Calculations with SevenNet-0+D3(BJ) in SevenNet 0.13.0 supply the outward shift of the neighbours, maximum shift of a host atom and defect formation energy of 7 point defects in crystals that contain hafnium, and the table collects the results.

| crystal | crystal structure | defect | mean outward shift of neighbours (Å) | max. shift of a host atom (Å) | defect formation energy (eV) |
|---|---|---|---|---|---|
| ZrHf3O8 | P-42m | Zr-on-Hf antisite (site 2 of 2), cell of 24 atoms | 0.0 | 0.04 | 0.644 |
| Zr2Hf3Se7S3 | P3m1 | Se vacancy (site 7 of 7), cell of 59 atoms | 0.2 | 0.15 | 3.008 |
| Hf2TeSe3 | P2_1/m | Se vacancy (site 1 of 3), cell of 23 atoms | 0.2 | 0.18 | 3.292 |
| ZrHf3S8 | P-3m1 | S vacancy (site 1 of 4), cell of 35 atoms | 0.2 | 0.22 | 3.325 |
| Rb2Hf2O5 | P4/mmm | O vacancy (6-fold site), cell of 35 atoms | 0.3 | 0.31 | 7.121 |
| HfO2 | P2_1/c | Hf vacancy, cell of 23 atoms | 0.2 | 0.56 | 5.513 |
| HfS2 | CdI2 type | Hf vacancy, cell of 26 atoms | -0.1 | 0.82 | 1.947 |

Of all the crystals in the table, the O vacancy in Rb2Hf2O5 has the highest defect formation energy, at 7.121 eV, whereas the Zr-on-Hf antisite in ZrHf3O8 has the lowest defect formation energy, at 0.644 eV. If we order the crystals by defect formation energy, we see that those with a higher defect formation energy mostly also have a larger outward shift of the neighbours, though not in every case. Compare the Hf vacancy in HfS2 with the Zr-on-Hf antisite in ZrHf3O8: the Hf vacancy in HfS2 has the higher defect formation energy, 1.947 eV against 0.644 eV, while its outward shift of the neighbours of -0.1 Å is smaller than the 0.0 Å of the Zr-on-Hf antisite in ZrHf3O8. A mean defect formation energy of 2.326 eV is found for the 3 crystals that contain zirconium, against 4.468 eV for all the rest. All defects are taken to be neutral, and the energies are given for atoms exchanged with the pure elements.